Crystals of three elements and their calculated mean nearest-neighbour distance and band gap

The following table summarises the mean nearest-neighbour distance and band gap of 12 crystals of three elements, each calculated with LDA+U as implemented in Quantum ESPRESSO 7.5.

\begin{tabular}{lrrr}
\hline
crystal & structure & mean nearest-neighbour distance (Å) & band gap (eV) \\
\hline
TiSiO4 & I4\_1md & 1.779 & 2.0 \\
VCdO3 & Cmcm & 1.844 & 1.1 \\
VCdO3 & Cmmm & 1.871 & 0.6 \\
Ti2CO2 & I-4m2 & 1.872 & 1.0 \\
ZnAl2O4 & spinel & 1.906 & 4.4 \\
Ti2SiO2 & I-4m2 & 1.963 & 0.0 \\
ZnGeO2 & Cmmm & 1.966 & 0.5 \\
HfTiO4 & I-4m2 & 1.969 & 2.5 \\
CaTiO3 & Pnma & 2.013 & 2.7 \\
Mg5CdO6 & P-6m2 & 2.040 & 1.7 \\
CaTiO3 & cubic perovskite & 2.068 & 2.1 \\
Hg4SeS3 & P3m1 & 2.534 & 0.0 \\
\hline
\end{tabular}

The mean nearest-neighbour distance hardly distinguishes Ti2SiO2 (1.963 Å) from HfTiO4 (1.969 Å), but the band gap does: 0.0 eV against 2.5 eV. In this table, the mean nearest-neighbour distance and the band gap show no clear relation to each other.